For 9 films with (11-20) faces that contain carbon, the work function, mean nearest-neighbour distance and surface energy were calculated with PBEsol. The program used was VASP. The table below shows the results.

| crystal | crystal structure | film | work function (eV) | mean nearest-neighbour distance (Å) | surface energy (J/m²) |
|---|---|---|---|---|---|
| SnC(11-20) | P3m1 | 5.3 Å | 4.4 | 1.8817 | 1.000 |
| Si2GeC(11-20) | R3m | 5.3 Å | 5.0 | 1.9969 | 1.291 |
| SiC2(11-20) | P-3m1 | 5.8 Å | 4.8 | 1.5723 | 1.537 |
| Nb2CN(11-20) | P3m1 | 8.1 Å | 3.9 | 2.0015 | 1.723 |
| TiNb3CN3(11-20) | R3m | 7.7 Å | 3.7 | 2.0497 | 2.779 |
| TaNbCN(11-20) | R3m | 7.8 Å | 4.0 | 2.0934 | 3.034 |
| Zr2CN(11-20) | R-3m | 6.5 Å | 3.3 | 2.1524 | 3.216 |
| ScTaC2(11-20) | R-3m | 9.5 Å | 3.7 | 2.1311 | 3.373 |
| TaNbC2(11-20) | R-3m | 4.7 Å | 4.2 | 2.1618 | 3.627 |

The surface energy is highest for TaNbC2(11-20), at 3.627 J/m², and lowest for SnC(11-20), at 1.000 J/m². As a rule of thumb for this table, the higher the surface energy, the larger the mean nearest-neighbour distance. Not every pair of crystals follows it. Compare SiC2(11-20) and SnC(11-20). SiC2(11-20) has the higher surface energy, 1.537 J/m² against 1.000 J/m². Its mean nearest-neighbour distance, however, is smaller: 1.5723 Å against 1.8817 Å. The mean surface energy is 3.345 J/m² for the 3 crystals that contain tantalum and 1.924 J/m² for the crystals that do not.